## Computed formation energy, elastic constant C12 and Debye temperature for crystals that contain niobium

With PBE in the unnamed plane-wave code, the formation energy, elastic constant C12 and Debye temperature were calculated for 15 crystals that contain niobium, and the table collects the results.

```
crystal	structure	formation energy (eV/atom)	C12 (GPa)	elastic Debye temperature (K)
NbSn3S8	R-3m	-0.482	23	254.1
NbPO5	P4/nmm	-2.466	60	508.2
NbP	rock salt	-0.644	54	463.9
TaNbN2	P-6m2	-1.079	214	626.9
Li2TaNbO6	R3	-2.639	55	506.2
NbZn2	cubic Laves	-0.156	81	432.6
NbZn3	Cu3Au type	-0.158	87	405.6
Ta2Nb3N5	P-6m2	-1.136	200	678.3
Zr3NbB8	P6/mmm	-0.949	75	903.5
Zr3NbO8	I4/mmm	-3.062	118	598.8
NbWMo2	Heusler	-0.108	151	399.7
TaNbN2	P4/mmm	-0.903	336	488.6
Nb2CrWN2	P4mm	-0.753	225	579.1
HfNbCrN3	P3m1	-0.977	199	485.2
Li2NbBiO6	R-3	-1.857	53	518.7
```

The formation energy and the Debye temperature tend to move in opposite directions across the table. The tendency does not hold for Zr3NbB8 and Li2TaNbO6: the formation energy of Zr3NbB8 is higher (-0.949 eV/atom against -2.639 eV/atom), but its Debye temperature, 903.5 K, is higher than that of Li2TaNbO6, 506.2 K. The comparison of TaNbN2 (P-6m2) with NbPO5 runs counter to the tendency as well: a higher formation energy, -1.079 eV/atom as opposed to -2.466 eV/atom, goes with a Debye temperature that is higher, 626.9 K as opposed to 508.2 K. Of the crystals listed, Zr3NbB8 has the highest Debye temperature, at 903.5 K, and NbSn3S8 the lowest Debye temperature, at 254.1 K. Calculations of this kind do not show whether all of these crystals can be made, and some exist only on paper.